Listed below are 7 crystals with the antifluorite structure with their lattice parameter a and density, as calculated with revPBE+D3(BJ) in Quantum ESPRESSO. The mean atomic mass listed for each crystal followed from its formula and was not computed.

| crystal | mean atomic mass (u) | a (Å) | density (g/cm³) |
|---|---|---|---|
| Mg2Si | 25.6 | 6.22 | 2.1 |
| Mg2Ge | 40.4 | 6.28 | 3.2 |
| Mg2Sb | 56.8 | 6.73 | 3.7 |
| Al2Au | 83.6 | 5.94 | 7.9 |
| Mg2Pb | 85.3 | 6.75 | 5.5 |
| Ga2Au | 112.1 | 6.08 | 9.9 |
| In2Au | 142.2 | 6.55 | 10.1 |

No clear relation between the density and the lattice parameter a appeared in this table. Averaged over the 3 crystals that contain gold, the lattice parameter a was 6.19 Å, and over the rest 6.50 Å. No crystal in the table exceeded Mg2Pb in lattice parameter a, which came to 6.75 Å, and none fell below Al2Au, at 5.94 Å.